Tabulated are calculated outward shift of the neighbours, defect formation energy and maximum shift of a host atom (SevenNet-0, SevenNet) for 9 point defects in crystals that contain strontium.

```
crystal,crystal structure,defect,mean outward shift of neighbours (Å),defect formation energy (eV),max. shift of a host atom (Å)
Sr2ZrHfO6,Pmna,"Hf-on-Zr antisite, cell of 40 atoms",-0.02,-0.800,0.03
SrTiO3,cubic perovskite,"Sr-on-Ti antisite, cell of 40 atoms",0.19,9.290,0.19
Sr3TiNb2O9,P-3m1,"Nb-on-Sr antisite (site 1 of 2), cell of 30 atoms",0.02,6.104,0.15
BaSrTi2O6,P4mm,"Ti vacancy (5-fold site), cell of 29 atoms",0.14,13.732,0.25
SrSnO3,Imma,"Sr vacancy, cell of 29 atoms",0.25,8.400,0.31
Sr2TiNbO6,P4/mmm,"O vacancy (next to 1 Nb and 1 Ti), cell of 29 atoms",0.00,5.553,0.22
SrCuSb,P6_3/mmc,"Sr vacancy, cell of 23 atoms",0.01,2.989,0.04
Sr3P2O8,R-3m,"P vacancy, cell of 51 atoms",-0.40,12.625,1.66
SrCa3,Cu3Au type,"Sr vacancy, cell of 31 atoms",-0.04,0.530,0.04
```

Crystals with a larger maximum shift of a host atom mostly have a higher defect formation energy as well. The trend does not hold for the Sr vacancy in SrSnO3 and the Sr-on-Ti antisite in SrTiO3: with a larger maximum shift of a host atom (0.31 Å against 0.19 Å), the Sr vacancy in SrSnO3 has a lower defect formation energy (8.400 eV against 9.290 eV). The P vacancy in Sr3P2O8 has the largest maximum shift of a host atom (1.66 Å), the Hf-on-Zr antisite in Sr2ZrHfO6 the smallest (0.03 Å).

Defect energies are for neutral defects, with atoms exchanged with the pure elements.